# Band gap, ionisation energy and electron affinity across films with (100) faces

Here are 9 films with (100) faces, each with its band gap, ionisation energy and electron affinity. The numbers come from calculations with optB88-vdW, run in CP2K 2026.2. A separate method, PBEsol, was used to relax the structures first.

| crystal | crystal structure | film | band gap (eV) | ionisation energy (eV) | electron affinity (eV) |
|---|---|---|---|---|---|
| CsScF4(100) | I-4m2 | 12.2 Å | 5.38 | 8.005 | 2.627 |
| HfO2(100) | – | 8 Å, O at the surface | 4.13 | 7.486 | 3.355 |
| Li2SnO3(100) | Cmc2_1 | 5.0 Å | 2.68 | 6.424 | 3.749 |
| Al2InP3(100) | I-4m2 | 4.0 Å | 1.96 | 5.955 | 3.990 |
| Si2Ge(100) | C2/m | 5.8 Å, H-capped | 1.65 | 5.097 | 3.450 |
| Ga3SbAs2(100) | Imm2 | 8.2 Å | 0.87 | 4.815 | 3.946 |
| Hf3Se2O4(100) | – | 8 Å, Se at the surface | 0.86 | 5.791 | 4.927 |
| In5SbP4(100) | I-4m2 | 8.5 Å | 0.69 | 4.824 | 4.138 |
| Sr2ZnAsP(100) | Cmc2_1 | 8.4 Å | 0.51 | 3.366 | 2.859 |

Look down the table, and a pattern appears. A higher ionisation energy generally goes with a larger band gap. Hf3Se2O4(100) and Si2Ge(100) break the pattern. The ionisation energy of Hf3Se2O4(100), 5.791 eV, is higher than the 5.097 eV of Si2Ge(100). Even so, its band gap is smaller: 0.86 eV against 1.65 eV. At the top of the band gap scale sits CsScF4(100), with 5.38 eV. At the bottom sits Sr2ZnAsP(100), with 0.51 eV.